Here the calculated electron affinity, ionisation energy and band gap are shown for 11 films that contain gallium. The values come from PBE0@PBE calculations carried out in GPAW 26.7.0. The crystal structures used here were relaxed beforehand with PBE.

| crystal | crystal structure | film | electron affinity (eV) | ionisation energy (eV) | band gap (eV) |
|---|---|---|---|---|---|
| AlGa4P5(100) | – | 9 Å, Ga at the surface | 2.82 | 5.35 | 2.54 |
| GaAs(10-10) | wurtzite | 10.5 Å | 3.44 | 5.63 | 2.19 |
| Al2Ga2InAs5(010) | Cm | 8.2 Å | 3.41 | 5.88 | 2.47 |
| BaLaGaO4(100) | I4mm | 7.9 Å | 1.66 | 5.96 | 4.30 |
| Ga5AsP4(010) | Cm | 7.9 Å | 3.44 | 6.03 | 2.59 |
| Ga3In2P5(100) | Imm2 | 8.0 Å | 3.38 | 6.09 | 2.71 |
| Ga2AsP(11-20) | R3m | 4.0 Å | 3.03 | 6.19 | 3.16 |
| NaGaSe2(101) | I4/mcm | 7.4 Å | 2.91 | 6.44 | 3.53 |
| AlGa2InP4(010) | Cm | 4.0 Å | 3.07 | 6.47 | 3.41 |
| Al2GaAsP2(11-20) | P3m1 | 3.9 Å | 3.08 | 6.56 | 3.47 |
| AlGaWO6(100) | P-42_1m | 9.2 Å | 5.22 | 9.24 | 4.02 |

As a general tendency, the ionisation energy and the band gap rise together: crystals whose ionisation energy is higher usually have a larger band gap. One exception is AlGa2InP4(010) compared with BaLaGaO4(100): its ionisation energy is higher, 6.47 eV against 5.96 eV, but its band gap of 3.41 eV is smaller than the 4.30 eV of BaLaGaO4(100).